Each row is one of 7 crystals of three elements. The columns hold volume per atom, bulk modulus, Debye temperature and birefringence. The values come from PBEsol calculations run in VASP 6.6.1.

| crystal | structure | volume per atom (Å³) | bulk modulus (GPa) | elastic Debye temperature (K) | birefringence, extraordinary less ordinary index |
|---|---|---|---|---|---|
| CsNa3I4 | Pm-3m | 41.1 | 13.6 | 126.96 | 0.0000 |
| Al4Sb3As | P-43m | 27.6 | 57.6 | 300.14 | 0.0000 |
| Si4SnC5 | P3m1 | 11.4 | 197.7 | 871.97 | 0.1040 |
| KNa3O2 | Pn-3m | 16.3 | 41.8 | 320.98 | 0.0000 |
| YClO | P4/nmm | 16.4 | 86.8 | 376.07 | −0.0628 |
| K2PtH4 | I4/mmm | 17.8 | 17.4 | 194.74 | −0.0614 |
| Mg3SeO6 | R-3 | 10.3 | 141.1 | 692.04 | −0.0266 |

A higher Debye temperature tends to go with a smaller volume per atom. Compare Al4Sb3As with K2PtH4. The Debye temperature of Al4Sb3As, 300.14 K, is higher than the 194.74 K of K2PtH4. The volume per atom of Al4Sb3As, 27.6 Å³, is larger than the 17.8 Å³ of K2PtH4. This goes against the tendency. The volume per atom ranges from 10.3 Å³ for Mg3SeO6 to 41.1 Å³ for CsNa3I4.